All of the numbers in the following table come from calculations with PBE, run in VASP. They give the elastic constant C44, Poisson's ratio and density of 13 crystals that contain tellurium.

```
crystal             C44 (GPa)  Poisson's ratio  density (g/cm³)
Pb5Te4S (I4/mmm)        13.07            0.252             7.74
Pb3TeSeS (P3m1)         39.44            0.257             7.76
Zn4TeSe3 (P-43m)        34.37            0.290             5.19
MgZn3Te2S2 (P3m1)       19.98            0.301             4.40
BeCd2TeSe2 (P3m1)       16.43            0.322             5.25
AlGaAg2Te4 (I-4)        22.53            0.323             5.42
ZnCd2HgTe4 (P3m1)       11.88            0.328             5.99
Mg2HgTe2Se (I-4m2)      19.34            0.336             4.97
Cd2TeS (R3m)            11.92            0.348             5.16
Mg2ZnTe2S (P3m1)        11.60            0.348             3.80
Hg2TeS (R-3m)           13.71            0.390             9.19
AlAgTe2 (P-3m1)          5.67            0.405             6.38
Y2MgTe4 (P-6m2)          6.66            0.431             4.14
```

In most cases, the crystal with the higher elastic constant C44 of a pair is also the one whose Poisson's ratio is lower, so one property tends to fall as the other rises. An exception can be found in AlGaAg2Te4 and Pb5Te4S. With 22.53 GPa, AlGaAg2Te4 has a higher elastic constant C44 than Pb5Te4S with 13.07 GPa, yet its Poisson's ratio (0.323) is higher than the Poisson's ratio of Pb5Te4S (0.252). Among the crystals listed, 4 contain selenium. Their elastic constant C44 averages 27.39 GPa, compared with 13.00 GPa for the others.